Below, the band gaps of 7 crystals of space group Pm that contain chlorine are shown. These values were obtained from r2SCAN+rVV10 calculations in VASP 6.6.1. The crystal structures were relaxed beforehand with PBE+D3(BJ). This is a different method. The mean atomic mass is fixed by the formula. It is not obtained from the calculations.

| crystal | band gap (eV) | mean atomic mass (u) |
|---|---|---|
| ZrHfP2Cl2 | 1.98 | 67.09 |
| HfTiBrN2Cl | 1.45 | 61.62 |
| ScVAs2Cl2 | 0.50 | 52.77 |
| ZrPtP2Cl2 | 0.20 | 69.86 |
| W4As3Te2Cl3 | 0.00 | 110.14 |
| TaInAs2Cl2 | 0.00 | 86.09 |
| VBiAs2Cl2 | 0.00 | 80.11 |

In most cases, a higher mean atomic mass goes with a smaller band gap. Exceptions may occur. Against this tendency, the band gap of ZrHfP2Cl2 (1.98 eV) is larger than that of ScVAs2Cl2 (0.50 eV), although ZrHfP2Cl2 has a higher mean atomic mass (67.09 u against 52.77 u). A mean band gap of 0.12 eV is obtained for the 4 crystals that contain arsenic. The remaining crystals give 1.21 eV. It cannot be concluded from calculations of this kind that every crystal listed can be made. Some of them exist only on paper.